## Results for point defects in crystals that contain selenium: change in volume per atom, maximum gap near the Fermi level and distance to the site's neighbours

The table lists the change in volume per atom, maximum gap near the Fermi level and distance to the site's neighbours of 8 point defects in crystals that contain selenium, calculated with vdW-DF-cx in SIESTA.

\begin{tabular}{lrrrrr}
\hline
crystal & crystal structure & defect & change in volume (\%) & max. gap near the Fermi level (eV) & mean distance to neighbours (Å) \\
\hline
Mg4TeSeS2 & P3m1 & 12.5\% As, −2\% biaxial strain in the (0001) plane & 0.70 & 1.7 & 2.545 \\
Zn4CdSe2S3 & R3m & P-doped, cell of 30 atoms & -1.08 & 1.3 & 2.306 \\
Zn2SeS & P3m1 & 16.7\% Al & 1.79 & 1.1 & 2.399 \\
Al4Se3S & R3m & Ga-doped, cell of 32 atoms & -0.06 & 1.1 & 2.505 \\
Mg5ZnSe6 & Cmmm & 16.7\% Br & 3.46 & 0.9 & 2.832 \\
HfSeS & P3m1 & 11.1\% Ga, +1\% biaxial strain in the (0001) plane & -0.74 & 0.4 & 2.600 \\
ZrSe2 & CdI2 type & 11.1\% Lu, +0.75\% biaxial strain in the (0001) plane & -0.28 & 0.3 & 2.764 \\
In2SeS & R3m & As-doped, cell of 28 atoms & 0.49 & 0.2 & 2.637 \\
\hline
\end{tabular}

Crystals with a larger distance to the site's neighbours tend to have a smaller maximum gap near the Fermi level, though not without exceptions. An exception is seen for Mg4TeSeS2 with 12.5% As and Zn2SeS with 16.7% Al: Mg4TeSeS2 with 12.5% As has the larger distance to the site's neighbours of the two (2.545 Å against 2.399 Å), yet its maximum gap near the Fermi level is larger (1.7 eV against 1.1 eV). The maximum gap near the Fermi level is largest for Mg4TeSeS2 with 12.5% As, with 1.7 eV, and smallest for As-doped In2SeS, with 0.2 eV.